The data set covers 11 crystals of space group P2. For each of them the table gives the minimum optical phonon frequency, maximum zone-centre phonon frequency without LO shift and lattice parameter a, calculated with PBE+D3(BJ) in VASP.

| crystal | min. optical phonon at Γ (cm⁻¹) | max. phonon at Γ, no LO shift (cm⁻¹) | a (Å) |
|---|---|---|---|
| ZrTiCl8 | 45.1 | 439.53 | 6.061 |
| HfTiCl8 | 44.3 | 440.59 | 6.050 |
| TaInCl8 | 43.7 | 400.56 | 5.906 |
| ZrSnCl8 | 41.6 | 389.55 | 6.199 |
| ZrHfCl8 | 40.6 | 392.40 | 6.193 |
| ZrHfCl4F4 | 30.5 | 662.15 | 5.677 |
| TaBiCl8 | 28.6 | 394.32 | 6.241 |
| ZrHfI4Cl4 | 25.0 | 359.78 | 6.534 |
| TaSbCl8 | 18.1 | 389.62 | 6.249 |
| TaAsCl8 | −32.7 | 390.78 | 6.200 |
| VSbBr8 | −38.1 | 293.84 | 6.423 |

Most crystals with a larger lattice parameter a come out with a lower maximum zone-centre phonon frequency without LO shift. TaBiCl8 has a larger lattice parameter a than ZrSnCl8 (6.241 Å against 6.199 Å), yet its maximum zone-centre phonon frequency without LO shift is higher (394.32 cm⁻¹ against 389.55 cm⁻¹). The lattice parameter a is largest for ZrHfI4Cl4, at 6.534 Å, and smallest for ZrHfCl4F4, at 5.677 Å.

A note on the phonon frequencies: negative entries stand for imaginary frequencies, and any such entry means that the structure is unstable in this form.